### Computed density of states near the Fermi level and work function for a set of films with (010) faces

For 13 films with (010) faces we collect here the density of states near the Fermi level and work function, obtained from calculations with optB88-vdW in CP2K 2026.2. The crystal structures had been relaxed beforehand with PBE.

| crystal | crystal structure | film | DOS within 0.2 eV of the Fermi level (states/eV per atom) | work function (eV) |
|---|---|---|---|---|
| HfPtSi2(010) | Pmc2_1 | 20.4 Å | 0.5 | 3.7 |
| TaNbAsP(010) | Imm2 | 5.1 Å | 1.0 | 4.7 |
| WMoC(010) | Pna2_1 | 9.1 Å | 0.6 | 4.4 |
| NiIrSi2(010) | Pmn2_1 | 10.5 Å | 0.6 | 5.2 |
| HfTiSi2(010) | P2_1/m | 5.6 Å | 0.5 | 4.1 |
| ZrTiSi2(010) | Pmc2_1 | 5.2 Å | 1.2 | 4.2 |
| CaLaCu4Ge4(010) | C2/m | 8.4 Å | 0.4 | 4.0 |
| TiGe2(010) | Fddd | 10.8 Å | 0.5 | 4.7 |
| Ti5Nb(010) | Cm | 8.5 Å | 1.5 | 3.6 |
| Nb3CN2(010) | Immm | 6.6 Å | 0.6 | 3.5 |
| TiW(010) | Cmmm | 13.7 Å | 1.5 | 4.8 |
| TiTaAl4(010) | Amm2 | 7.9 Å | 0.5 | 4.6 |
| TaNbAl6(010) | C2/m | 9.6 Å | 0.4 | 4.6 |

The work function is largest for NiIrSi2(010) (5.2 eV) and smallest for Nb3CN2(010) (3.5 eV). The density of states near the Fermi level does not follow the work function in any recognisable way across this set.